# Calculated degree of spin polarisation near the Fermi level, density of states near the Fermi level and maximum atomic spin moment of crystals of space group P-6m2

This table holds calculated degree of spin polarisation near the Fermi level, density of states near the Fermi level and maximum atomic spin moment for 11 crystals of space group P-6m2, obtained with r2SCAN in VASP 6.6.1. All structures had first been relaxed with PBE+D3(BJ).

```json
[
  {"crystal": "ZrReS4", "degree of spin polarisation (%)": 34.58, "DOS within 0.2 eV of the Fermi level (states/eV per atom)": 0.498, "max. spin moment of an atom (μB)": 0.1},
  {"crystal": "VMoSe4", "degree of spin polarisation (%)": 42.65, "DOS within 0.2 eV of the Fermi level (states/eV per atom)": 0.083, "max. spin moment of an atom (μB)": 1.1},
  {"crystal": "VWTe2S2", "degree of spin polarisation (%)": 82.80, "DOS within 0.2 eV of the Fermi level (states/eV per atom)": 0.277, "max. spin moment of an atom (μB)": 0.9},
  {"crystal": "VInTe4", "degree of spin polarisation (%)": 13.34, "DOS within 0.2 eV of the Fermi level (states/eV per atom)": 0.607, "max. spin moment of an atom (μB)": 1.9},
  {"crystal": "VAlTe4", "degree of spin polarisation (%)": 10.71, "DOS within 0.2 eV of the Fermi level (states/eV per atom)": 0.417, "max. spin moment of an atom (μB)": 1.3},
  {"crystal": "VBiSe4", "degree of spin polarisation (%)": 22.85, "DOS within 0.2 eV of the Fermi level (states/eV per atom)": 0.450, "max. spin moment of an atom (μB)": 1.3},
  {"crystal": "ReMoTe4", "degree of spin polarisation (%)": 78.84, "DOS within 0.2 eV of the Fermi level (states/eV per atom)": 0.328, "max. spin moment of an atom (μB)": 1.0},
  {"crystal": "VMoS4", "degree of spin polarisation (%)": 53.60, "DOS within 0.2 eV of the Fermi level (states/eV per atom)": 0.129, "max. spin moment of an atom (μB)": 1.0},
  {"crystal": "VReSe4", "degree of spin polarisation (%)": 6.64, "DOS within 0.2 eV of the Fermi level (states/eV per atom)": 0.547, "max. spin moment of an atom (μB)": 0.9},
  {"crystal": "VWS4", "degree of spin polarisation (%)": 57.63, "DOS within 0.2 eV of the Fermi level (states/eV per atom)": 0.139, "max. spin moment of an atom (μB)": 1.0},
  {"crystal": "VCrS4", "degree of spin polarisation (%)": 41.28, "DOS within 0.2 eV of the Fermi level (states/eV per atom)": 0.142, "max. spin moment of an atom (μB)": 0.9}
]
```

Crystals with a higher degree of spin polarisation near the Fermi level mostly had a lower density of states near the Fermi level. A counterexample was VWTe2S2 compared with VMoSe4. Its degree of spin polarisation near the Fermi level of 82.80 % exceeded the 42.65 % of VMoSe4, but its density of states near the Fermi level of 0.277 states/eV per atom was higher than the 0.083 states/eV per atom of VMoSe4. VWTe2S2 had the highest degree of spin polarisation near the Fermi level, 82.80 %, and VReSe4 the lowest, 6.64 %. The series VCrS4 41.28 %, VMoS4 53.60 %, VWS4 57.63 % differed in one element only, taken down a group, and the degree of spin polarisation near the Fermi level rose throughout.